### Calculated change in volume per atom and distance to the site's neighbours for strontium-doped crystals

For 13 strontium-doped crystals I calculated the change in volume per atom and distance to the site's neighbours with PBEsol, using the unnamed plane-wave code. The results are in the table below.

| crystal | crystal structure | defect | change in volume (%) | mean distance to neighbours (Å) |
|---|---|---|---|---|
| BaAgBi | P6_3/mmc | Sr-doped, cell of 24 atoms | -1.15 | 3.597 |
| CaPdBN | P4/nmm | Sr-doped, cell of 64 atoms | 0.58 | 2.661 |
| PaNa3F8 | I4/mmm | Sr-doped, cell of 24 atoms | 4.85 | 2.440 |
| CaPd5 | P6/mmm | Sr-doped, +1.6% biaxial strain in the (0001) plane, cell of 36 atoms | 0.12 | 3.344 |
| K4ZnP2 | R-3m | Sr-doped, cell of 28 atoms | -1.19 | 3.584 |
| YN | rock salt | Sr-doped, cell of 54 atoms | 0.82 | 2.552 |
| BaYAgTe3 | Cmcm | Sr-doped, cell of 36 atoms | -0.73 | 3.580 |
| CaCdGeP2 | P6_3mc | Sr-doped, cell of 40 atoms | 0.78 | 2.981 |
| KBi2 | I4_1/amd | Sr-doped, +3.6% biaxial strain in the (001) plane, cell of 24 atoms | -0.96 | 3.977 |
| ZrTi2Pb3O9 | Pm | Sr-doped, cell of 30 atoms | -0.96 | 2.668 |
| CdTe | zinc blende | Sr-doped, cell of 32 atoms | 2.48 | 3.132 |
| InSb | zinc blende | Sr-doped, cell of 32 atoms | 2.38 | 3.136 |
| Y3TaO7 | Cmcm | Sr-doped, cell of 44 atoms | 1.23 | 2.583 |

Of all entries, Sr-doped KBi2 has the largest distance to the site's neighbours, at 3.977 Å, and Sr-doped PaNa3F8 has the smallest, at 2.440 Å. Sorting by change in volume per atom puts the crystals roughly, but not exactly, in order of falling distance to the site's neighbours. Sr-doped InSb does not fit the trend. Compared with Sr-doped CaPdBN, its change in volume per atom is larger (2.38 % against 0.58 %), while its distance to the site's neighbours is larger (3.136 Å against 2.661 Å).